**Crystals that contain nitrogen: minimum direct gap, effective electron mass and mean nearest-neighbour distance**

We calculate the minimum direct gap, effective electron mass and mean nearest-neighbour distance of 9 crystals that contain nitrogen with PBEsol in GPAW 26.7.0 and collect the values in the table below.

```
crystal    structure  minimum direct gap (eV)  electron mass (mₑ)  mean nearest-neighbour distance (Å)
SiGe5N8        F-43m                      1.9                 0.4                                 1.89
YScGaN3         P3m1                      1.7                 0.3                                 2.24
Si5GeN8         R-3m                      2.3                 0.3                                 1.82
HfSi2N4          R3m                      2.3                 0.3                                 1.87
Ca3PN          Pm-3m                      0.7                 0.3                                 2.53
CaMg2N2        P-3m1                      2.1                 0.2                                 2.21
Sr6BiAsN2      Fm-3m                      0.3                 0.2                                 2.77
ZrGe2N4          R3m                      1.0                 0.2                                 1.98
GeSn5N8           Pm                      0.3                 0.1                                 1.98
```

In most pairs of crystals, the one with the larger minimum direct gap has the smaller mean nearest-neighbour distance. YScGaN3 breaks the pattern relative to GeSn5N8. Its minimum direct gap is larger (1.7 eV against 0.3 eV), and still its mean nearest-neighbour distance is larger (2.24 Å against 1.98 Å). The mean nearest-neighbour distance peaks at 2.77 Å for Sr6BiAsN2 and bottoms out at 1.82 Å for Si5GeN8.